Calculated elastic constant C12, density of states near the Fermi level and longitudinal speed of sound for crystals of two elements

The following table gives calculated elastic constant C12, density of states near the Fermi level and longitudinal speed of sound for 10 crystals of two elements. The calculations used r2SCAN and were carried out with GPAW 26.7.0.

```
crystal,structure,C12 (GPa),DOS within 0.2 eV of the Fermi level (states/eV per atom),longitudinal speed of sound (km/s)
NbRu3,Cu3Au type,226.70,1.1,6.4
TaCu,P4/mmm,177.19,0.8,4.4
Al2Co,antifluorite,87.49,0.6,6.9
LaTl3,Cu3Au type,39.62,0.5,2.7
InC,rock salt,92.47,0.5,5.4
Li3In,Fm-3m,21.36,0.4,3.9
NbC,rock salt,130.20,0.4,8.7
YAl3,Cu3Au type,36.83,0.3,6.9
TaSe4,P4/mcc,29.42,0.2,3.9
ScBi,rock salt,23.96,0.2,3.8
```

Within the table, the elastic constant C12 is highest for NbRu3, at 226.70 GPa, and lowest for Li3In, at 21.36 GPa. A higher density of states near the Fermi level goes, for most of the crystals, with a higher elastic constant C12. One case that departs from this is Al2Co, whose density of states near the Fermi level of 0.6 states/eV per atom exceeds the 0.4 states/eV per atom of NbC, while its elastic constant C12 of 87.49 GPa is lower than the 130.20 GPa of NbC.